We computed the density, maximum zone-centre phonon frequency without LO shift, elastic constant C12 and lattice parameter a of 8 crystals of the Cu3Au type that contain lead at the PET-OMAD-S level in UPET 0.3.1, and the table gathers the values.

```
crystal  density (g/cm³)  max. phonon at Γ, no LO shift (cm⁻¹)  C12 (GPa)  a (Å)
NaPb3                9.4                                 139.5      27.59   4.85
CaPb3                9.6                                 144.5      34.61   4.86
YPb3                10.6                                 117.6      52.51   4.81
LaPb3               10.7                                 102.8      42.83   4.91
Ni3Pb               12.0                                 226.7     129.92   3.75
Pd3Pb               13.3                                 178.6     115.58   4.04
Au3Pb               16.9                                 109.5     106.34   4.28
Pt3Pb               19.5                                 154.7     162.12   4.07
```

The lattice parameter a and the maximum zone-centre phonon frequency without LO shift largely run against each other here: a larger lattice parameter a usually comes with a lower maximum zone-centre phonon frequency without LO shift. One exception is given by CaPb3 and Au3Pb: the lattice parameter a is larger for CaPb3 (4.86 Å) than for Au3Pb (4.28 Å), while the maximum zone-centre phonon frequency without LO shift is higher for CaPb3 (144.5 cm⁻¹) than for Au3Pb (109.5 cm⁻¹). Of all the entries, Ni3Pb reaches the highest maximum zone-centre phonon frequency without LO shift (226.7 cm⁻¹), while LaPb3 has the lowest maximum zone-centre phonon frequency without LO shift (102.8 cm⁻¹).